Calculated shear modulus, volume per atom and elastic constant C12 of elemental crystals

For 17 elemental crystals, we calculated the shear modulus, volume per atom and elastic constant C12 with PET-OMAD-S in UPET 0.3.1, and the results are collected in the table below.

\begin{tabular}{lrrrr}
\hline
crystal & structure & shear modulus (GPa) & volume per atom (Å³) & C12 (GPa) \\
\hline
Na & bcc & 2 & 36.24 & 8 \\
Sr & fcc & 6 & 51.97 & 10 \\
Ca & bcc & 8 & 40.05 & 16 \\
Mg & hcp & 20 & 22.41 & 25 \\
Ge & Pm-3m & 26 & 18.86 & 28 \\
Sc & hcp & 25 & 23.63 & 31 \\
Lu & hcp & 27 & 27.05 & 32 \\
Te & Pm-3m & 6 & 31.12 & 35 \\
Ge & R-3 & 37 & 20.39 & 39 \\
S & Pm-3m & 20 & 16.24 & 62 \\
Sn & I4\_1/amd & 12 & 26.78 & 64 \\
Sb & P6/mmm & 15 & 28.05 & 77 \\
Ag & P6\_3/mmc & 44 & 16.62 & 83 \\
Mo & bcc & 92 & 15.33 & 175 \\
Rh & fcc & 178 & 13.48 & 176 \\
Fe & fcc & 198 & 9.86 & 204 \\
Re & fcc & 147 & 14.61 & 285 \\
\hline
\end{tabular}

At 198 GPa, the shear modulus of Fe is the highest in the table. That of Na, 2 GPa, is the lowest. A higher shear modulus mostly goes together with a smaller volume per atom. For Lu and S, the trend does not hold: the shear modulus is 27 GPa for Lu and 20 GPa for S, whereas the volume per atom is 27.05 Å³ and 16.24 Å³, respectively, so the volume per atom of Lu is larger.